# Ionisation energy, electron affinity and band gap computed for sheets that contain sulfur

What follows is a table of ionisation energy, electron affinity and band gap for 9 sheets that contain sulfur, computed with r2SCAN+rVV10 in VASP. The crystal structures themselves had been relaxed beforehand with a different method, PBEsol.

| crystal | ionisation energy (eV) | electron affinity (eV) | band gap (eV) |
|---|---|---|---|
| ZrTi2S6 | 6.199 | 5.696 | 0.5 |
| TaNbSe2S2I4 | 5.305 | 3.698 | 1.6 |
| CrPS4 | 6.090 | 4.839 | 1.3 |
| BiSb3S6 | 6.007 | 5.072 | 0.9 |
| TaReS4 | 5.891 | 4.444 | 1.4 |
| ZrS3 | 6.248 | 4.820 | 1.4 |
| TaNbPdS6 | 5.840 | 5.822 | 0.0 |
| CoPS4 | 6.040 | 4.896 | 1.1 |
| GeSeS | 5.877 | 5.657 | 0.2 |

As a rough guide, the crystals whose band gap is larger are mostly the ones whose electron affinity is smaller. An example that does not fit is ZrTi2S6, whose band gap of 0.5 eV is larger than the 0.2 eV of GeSeS, while its electron affinity, at 5.696 eV, is larger than the 5.657 eV of GeSeS. TaNbSe2S2I4 has the largest band gap in the table, at 1.6 eV. The smallest band gap belongs to TaNbPdS6, at 0.0 eV.